### Films with (001) faces: ionisation energy and band gap

The table below gives calculated values of the ionisation energy and band gap for 13 films with (001) faces. All calculations used optB88-vdW as implemented in SIESTA 5.4.2.

| crystal | crystal structure | film | ionisation energy (eV) | band gap (eV) |
|---|---|---|---|---|
| CaCl2(001) | Pnnm | 8.2 Å | 7.2 | 5.4 |
| RbBH4(001) | – | 10 Å, H at the surface | 6.7 | 6.0 |
| Rb3B3H8F4(001) | – | 10 Å, F at the surface | 6.5 | 5.8 |
| ZrO2(001) | I4_1/amd | 8.0 Å | 5.9 | 3.1 |
| SrS(001) | – | 9 Å, Sr at the surface | 4.2 | 2.5 |
| KH(001) | rock salt | 22.4 Å | 3.8 | 3.5 |
| Rb3B3H8Cl4(001) | – | 10 Å, Cl at the surface | 3.6 | 1.2 |
| KHgSe(001) | – | 7 Å, K at the surface | 3.4 | 1.1 |
| Ba2SrS3(001) | – | 9 Å, Ba at the surface | 3.2 | 2.1 |
| RbHgSe(001) | – | 7 Å, Rb at the surface | 2.9 | 1.2 |
| Sr2PdO3(001) | – | 13 Å, Sr at the surface | 2.7 | 0.3 |
| CsHgSe(001) | – | 7 Å, Cs at the surface | 2.3 | 1.3 |
| BaSrPdO3(001) | – | 13 Å, Ba at the surface | 2.1 | 0.2 |

- At 6.0 eV, the band gap of RbBH4(001) is the largest in the table. That of BaSrPdO3(001), 0.2 eV, is the smallest.
- With few exceptions, the ionisation energy is higher where the band gap is larger.
- Exceptions do occur. CsHgSe(001) has a larger band gap than KHgSe(001) (1.3 eV against 1.1 eV), yet its ionisation energy is lower (2.3 eV against 3.4 eV).
- Nor does the tendency hold for Ba2SrS3(001) and Rb3B3H8Cl4(001). Here the band gap of Ba2SrS3(001), 2.1 eV, is larger than the 1.2 eV of Rb3B3H8Cl4(001), but the corresponding ionisation energy values are 3.2 eV and 3.6 eV, so the ionisation energy of Ba2SrS3(001) is lower.
- Averaged over the 3 crystals that contain boron, the band gap is 4.3 eV. The remaining ones average 2.1 eV.